## Point defects in crystals that contain bismuth and their maximum shift of a host atom and outward shift of the neighbours

This table covers maximum shift of a host atom and outward shift of the neighbours for 14 point defects in crystals that contain bismuth. The numbers come from calculations. They were run in the unnamed plane-wave code with PBEsol.

```
crystal      crystal structure                                                       defect  max. shift of a host atom (Å)  mean outward shift of neighbours (Å)
SiBiTe3                      –                   Te-on-Bi antisite, sheet, cell of 30 atoms                           0.07                                -0.053
Ba2TaBiO6                  R-3                                 Bi vacancy, cell of 39 atoms                           0.48                                 0.034
Ga4CdBi4S                   Cm                   Bi vacancy (site 4 of 4), cell of 29 atoms                           0.82                                -0.245
Na6BiP                   P-6m2                   Na vacancy (3-fold site), cell of 23 atoms                           0.23                                -0.137
CuBiS2                    Pnma                                 Cu vacancy, cell of 31 atoms                           0.11                                -0.003
YPtBi             half-Heusler                           Pt-on-Y antisite, cell of 24 atoms                           0.08                                -0.085
Li3BiO4                   P2/c                    O vacancy (5-fold site), cell of 31 atoms                           0.31                                 0.105
LaNiBi            half-Heusler                                 Bi vacancy, cell of 23 atoms                           0.22                                 0.218
KBi2SbO6                    R3                                  K vacancy, cell of 39 atoms                           0.27                                -0.004
Ge2BiSb3Te8                 P1  Bi-on-Sb antisite (next to 3 Sb and 3 Te), cell of 28 atoms                           0.14                                 0.056
YNiBi             half-Heusler                           Ni-on-Y antisite, cell of 24 atoms                           0.16                                -0.157
Na3Bi                    Fm-3m         Na vacancy (next to 4 Bi and 4 Na), cell of 31 atoms                           1.02                                -0.484
GeBi2Te4                     –     Bi-on-Te antisite (6-fold site), sheet, cell of 28 atoms                           0.06                                -0.012
Bi2Se                    P-3m1                   Bi vacancy (site 2 of 4), cell of 35 atoms                           0.91                                 0.119
```

Among these crystals, the Na vacancy in Na3Bi has the largest maximum shift of a host atom. The Bi-on-Te antisite in GeBi2Te4 has the smallest one. There is no clear trend between the outward shift of the neighbours and the maximum shift of a host atom. High and low values are mixed. 3 of the crystals contain tellurium. Their mean maximum shift of a host atom is 0.09 Å. For the others it is 0.42 Å.